**Crystals of space group I4/mmm that contain nickel: electron mean free path at 300 K, c-axis phonon-limited resistivity at 300 K and Fermi velocity from calculations**

For 8 crystals of space group I4/mmm that contain nickel we calculated the electron mean free path at 300 K, c-axis phonon-limited resistivity at 300 K and Fermi velocity with r2SCAN in the unnamed code, and the table collects the results.

| crystal | electron mean free path at 300 K (nm) | c-axis phonon-limited resistivity at 300 K (μΩ cm) | mean Fermi velocity (×10⁵ m/s) |
|---|---|---|---|
| Ni2Si | 20.25 | 4.0 | 6.066 |
| Ni3Sn | 13.65 | 4.8 | 4.133 |
| NiCu3 | 36.67 | 2.0 | 5.734 |
| NbNi3 | 12.95 | 16.6 | 4.213 |
| TaNi3 | 14.63 | 11.6 | 4.502 |
| InNi3 | 11.25 | 7.2 | 1.859 |
| InNi2Cu | 23.16 | 2.9 | 6.828 |
| VNi3 | 9.76 | 12.9 | 2.914 |

In general, a higher Fermi velocity comes with a longer electron mean free path at 300 K in this table, with some exceptions. Ni2Si and NiCu3 go against the trend. Ni2Si has the higher Fermi velocity of the two (6.066 ×10⁵ m/s versus 5.734 ×10⁵ m/s), but its electron mean free path at 300 K of 20.25 nm is shorter than the 36.67 nm we get for NiCu3.

Of all the crystals here, InNi2Cu has the highest Fermi velocity, at 6.828 ×10⁵ m/s, and InNi3 has the lowest, at 1.859 ×10⁵ m/s. Going down a group gives a clean trend here: VNi3 2.914 ×10⁵ m/s, NbNi3 4.213 ×10⁵ m/s, TaNi3 4.502 ×10⁵ m/s. The Fermi velocity goes up each time.